### Calculated elastic constant C33, maximum zone-centre phonon frequency without LO shift and Poisson's ratio for crystals that contain gallium

The table lists elastic constant C33, maximum zone-centre phonon frequency without LO shift and Poisson's ratio for 10 crystals that contain gallium, all calculated at the PBE level with VASP.

\begin{tabular}{lrrr}
\hline
crystal & C33 (GPa) & max. phonon at Γ, no LO shift (cm⁻¹) & Poisson's ratio \\
\hline
GaIn3S6 (R3) & 110 & 324.5 & 0.36 \\
MgScGaO4 (R3m) & 227 & 643.4 & 0.31 \\
AlGaIn2O6 (P-6m2) & 274 & 694.3 & 0.30 \\
Ga3BiP2 (I-4m2) & 91 & 322.6 & 0.27 \\
AlGaInSb3 (P3m1) & 83 & 303.0 & 0.27 \\
GaInSbAs (P3m1) & 100 & 227.2 & 0.26 \\
AlGaSbP (R3m) & 126 & 362.1 & 0.25 \\
AlGa2Sb3 (P3m1) & 93 & 307.7 & 0.24 \\
Ga2SbAs (P-4m2) & 84 & 223.7 & 0.24 \\
SrGa2P2 (P6\_3/mmc) & 117 & 302.8 & 0.20 \\
\hline
\end{tabular}

Of all entries, GaIn3S6 has the highest Poisson's ratio (0.36) and SrGa2P2 the lowest (0.20). Crystals with a higher Poisson's ratio mostly have a higher maximum zone-centre phonon frequency without LO shift as well, though not in every case. AlGaInSb3 and AlGaSbP go against this: AlGaInSb3 has the higher Poisson's ratio (0.27 against 0.25), yet its maximum zone-centre phonon frequency without LO shift is lower, 303.0 cm⁻¹ against 362.1 cm⁻¹. Likewise for GaInSbAs against AlGa2Sb3: the Poisson's ratio of GaInSbAs is higher, 0.26 against 0.24, yet its maximum zone-centre phonon frequency without LO shift is lower, 227.2 cm⁻¹ against 307.7 cm⁻¹. Splitting the table, the 4 crystals that contain indium give a mean Poisson's ratio of 0.30, and the remaining ones 0.25.